Calculated defect formation energy and outward shift of the neighbours for point defects in crystals that contain selenium

The table lists the defect formation energy and outward shift of the neighbours of 10 point defects in crystals that contain selenium, calculated with PET-MAD-S 1.6+D3(BJ) in UPET.

\begin{tabular}{lrrrr}
\hline
crystal & crystal structure & defect & defect formation energy (eV) & mean outward shift of neighbours (Å) \\
\hline
In2SeS & R3m & Se-on-S antisite, cell of 28 atoms & 0.16 & 0.032 \\
BiSb3Te5Se & R3m & Sb-on-Te antisite (site 3 of 5), cell of 30 atoms & 0.79 & -0.101 \\
BiSbSe3 & R3m & Sb-on-Se antisite (next to 3 Sb), −0.5\% biaxial strain in the (0001) plane, cell of 35 atoms & 0.85 & -0.069 \\
Sb2TeSe2 & R-3m & Sb vacancy, cell of 34 atoms & 1.04 & 0.032 \\
Ga8Se5S3 & P3m1 & Se vacancy (site 4 of 5), cell of 47 atoms & 3.12 & -0.325 \\
Sn2SeS3 & Imm2 & Sn vacancy (next to 5 S and 1 Se), cell of 23 atoms & 3.47 & -0.339 \\
HfSeS & P3m1 & S vacancy, +1\% biaxial strain in the (0001) plane, cell of 26 atoms & 4.03 & 0.301 \\
Zn6SeS5 & P3m1 & S vacancy (site 2 of 5), cell of 35 atoms & 4.25 & -0.286 \\
MoSeS & P-6m2 & Mo vacancy (next to 6 Se), cell of 23 atoms & 5.00 & -0.044 \\
Zr2Sn2Se5S3 & Cm & Zr vacancy (next to 2 S and 4 Se), cell of 23 atoms & 7.39 & -0.151 \\
\hline
\end{tabular}

- Of all entries, the Zr vacancy in Zr2Sn2Se5S3 has the highest defect formation energy (7.39 eV) and the Se-on-S antisite in In2SeS the lowest defect formation energy (0.16 eV).
- No clear trend links the outward shift of the neighbours to the defect formation energy across these crystals.
- The 7 crystals that contain sulfur have a mean defect formation energy of 3.92 eV, the others a mean of 0.89 eV.

The defects carry no charge. Atoms removed or added are exchanged with the pure elements.